Computed minimum direct gap, Debye temperature and Young's modulus for crystals that contain yttrium

The following table contains the minimum direct gap, Debye temperature and Young's modulus of 9 crystals that contain yttrium. These values were obtained by calculation with PBE, run in VASP.

| crystal | structure | minimum direct gap (eV) | elastic Debye temperature (K) | Young's modulus (GPa) |
|---|---|---|---|---|
| Y2MgS4 | P-6m2 | 1.96 | 190 | 23 |
| Y2CdSe4 | spinel | 0.62 | 208 | 48 |
| YBiO4 | I4_1/amd | 0.82 | 253 | 63 |
| YN | zinc blende | 2.21 | 338 | 90 |
| LuYO3 | P-3m1 | 4.22 | 331 | 117 |
| YTaO4 | Cmmm | 2.69 | 473 | 204 |
| YIn4N5 | I4/m | 0.63 | 481 | 229 |
| Y2ScInN4 | R-3m | 1.51 | 565 | 251 |
| YSc2InN4 | I-4m2 | 0.78 | 640 | 289 |

Across these crystals, the Debye temperature varied without any evident pattern with respect to the minimum direct gap. The minimum direct gap ranged from 0.62 eV for Y2CdSe4 to 4.22 eV for LuYO3.

The crystals Y2CdSe4 and YIn4N5 had nearly the same minimum direct gap (0.62 eV and 0.63 eV) but clearly different values of Debye temperature (208 K and 481 K). The 3 crystals that contain oxygen had a mean minimum direct gap of 2.58 eV, compared with 1.28 eV for the others.